This memo covers 8 crystals of space group C2 that contain sulfur. For each, effective hole mass, mean nearest-neighbour distance and lattice parameter c were calculated with WC, using GPAW.

```
crystal,hole mass (mₑ),mean nearest-neighbour distance (Å),c (Å)
GaPSe2S2,0.602,2.1605,5.5209
Li2Ga2SeS3,0.551,2.3434,5.7066
CaAlInTe2S2,0.437,2.4566,6.2390
AlPSe2S2,0.745,2.1562,5.5739
ScPSe2S2,1.086,2.1803,6.1028
AlInHgTe2S2,0.237,2.4533,6.0018
ZnAlInTe2S2,0.290,2.4169,5.8680
Li2Ga2Se3S,0.465,2.3782,5.7680
```

Sorting by lattice parameter c roughly sorts by mean nearest-neighbour distance too. A larger lattice parameter c mostly means a larger mean nearest-neighbour distance. ScPSe2S2 and ZnAlInTe2S2 go against this. ScPSe2S2 has the larger lattice parameter c (6.1028 Å against 5.8680 Å), yet its mean nearest-neighbour distance is smaller: 2.1803 Å against 2.4169 Å. Grouped by whether they contain indium: mean lattice parameter c is 6.0363 Å for the 3 that do and 5.7344 Å for those that do not.